### Table of density, volume per atom and minimum direct gap for crystals of two elements

The density, volume per atom and minimum direct gap shown here were obtained from SCAN calculations in VASP 6.6.1 for 7 crystals of two elements. The mean atomic mass in the table was not a result of the calculations but followed directly from the formula of each crystal.

| crystal | structure | density (g/cm³) | volume per atom (Å³) | minimum direct gap (eV) | mean atomic mass (u) |
|---|---|---|---|---|---|
| ZnO | rock salt | 7.0 | 9.714 | 2.9 | 41 |
| SrH2 | fluorite | 3.0 | 16.664 | 3.3 | 30 |
| TiGe | zinc blende | 4.1 | 24.556 | 0.4 | 60 |
| CaCl2 | fluorite | 2.5 | 24.837 | 5.4 | 37 |
| MgTe | wurtzite | 3.8 | 33.589 | 3.1 | 76 |
| KBr | rock salt | 2.8 | 35.564 | 5.1 | 60 |
| RbCl | rock salt | 2.8 | 35.583 | 5.6 | 60 |

Crystals with a larger minimum direct gap tended to have a larger volume per atom as well. This did not hold for ZnO and TiGe. The minimum direct gap of ZnO was larger, 2.9 eV against 0.4 eV, yet its volume per atom was smaller, 9.714 Å³ against 24.556 Å³.